### Mean nearest-neighbour distance and formation energy in crystals of two elements

Calculations with PET-OMat-S in UPET 0.3.1 provide the mean nearest-neighbour distance and formation energy of the 15 crystals of two elements compiled below.

| crystal | structure | mean nearest-neighbour distance (Å) | formation energy (eV/atom) |
|---|---|---|---|
| Lu2C3 | I-43d | 1.786 | -0.32 |
| FeAs | zinc blende | 2.276 | 0.32 |
| Si7Ge | C2/m | 2.370 | 0.01 |
| Ge3P4 | P6_3/m | 2.372 | 0.23 |
| FeNi3 | Fm-3m | 2.436 | 0.04 |
| CoCu4 | R-3m | 2.527 | 0.06 |
| Mo5As4 | I4/m | 2.531 | -0.25 |
| FeSb | NiAs type | 2.568 | 0.03 |
| ZnCu4 | I4/m | 2.568 | -0.05 |
| CuRu2 | P-3m1 | 2.619 | 0.20 |
| MnRu3 | R-3m | 2.621 | 0.39 |
| VMo3 | Cmmm | 2.657 | -0.07 |
| WMo2 | P-3m1 | 2.742 | -0.01 |
| Ag3Pd | Cu3Au type | 2.892 | -0.07 |
| GaAu5 | R32 | 2.910 | -0.07 |

In this set, formation energy and mean nearest-neighbour distance do not appear to be related in any clear way. A mean formation energy of -0.11 eV/atom is found for the 3 crystals that contain molybdenum, against 0.06 eV/atom for the rest. The lowest formation energy in the table is that of Lu2C3 (-0.32 eV/atom), and the highest formation energy is that of MnRu3 (0.39 eV/atom).